Mean nearest-neighbour distance, density of states near the Fermi level and Fermi velocity across crystals that contain indium

I ran PBE calculations in Quantum ESPRESSO for 8 crystals that contain indium. The table gives their mean nearest-neighbour distance, density of states near the Fermi level and Fermi velocity.

| crystal | structure | mean nearest-neighbour distance (Å) | DOS within 0.2 eV of the Fermi level (states/eV per atom) | mean Fermi velocity (×10⁵ m/s) |
|---|---|---|---|---|
| InCoCu | P3m1 | 2.59 | 1.00 | 2.7 |
| NaInO | P4/mmm | 2.31 | 0.22 | 5.3 |
| InPd | CsCl type | 2.86 | 0.38 | 9.4 |
| InAu2Sb | P-6m2 | 2.85 | 0.36 | 9.4 |
| Mg3In | Cu3Au type | 3.18 | 0.40 | 10.6 |
| InTl | R-3m | 3.45 | 0.51 | 11.3 |
| Al3In | Cmmm | 2.98 | 0.40 | 11.5 |
| InAg2Au | Heusler | 2.91 | 0.28 | 12.8 |

- The largest mean nearest-neighbour distance belongs to InTl, with 3.45 Å. The smallest belongs to NaInO, with 2.31 Å.
- Crystals with a larger mean nearest-neighbour distance mostly have a higher Fermi velocity as well. It is a tendency, not a strict rule.
- Mg3In is one case that doesn't fit. Its mean nearest-neighbour distance of 3.18 Å is larger than the 2.91 Å of InAg2Au. Its Fermi velocity of 10.6 ×10⁵ m/s is lower than the 12.8 ×10⁵ m/s of InAg2Au.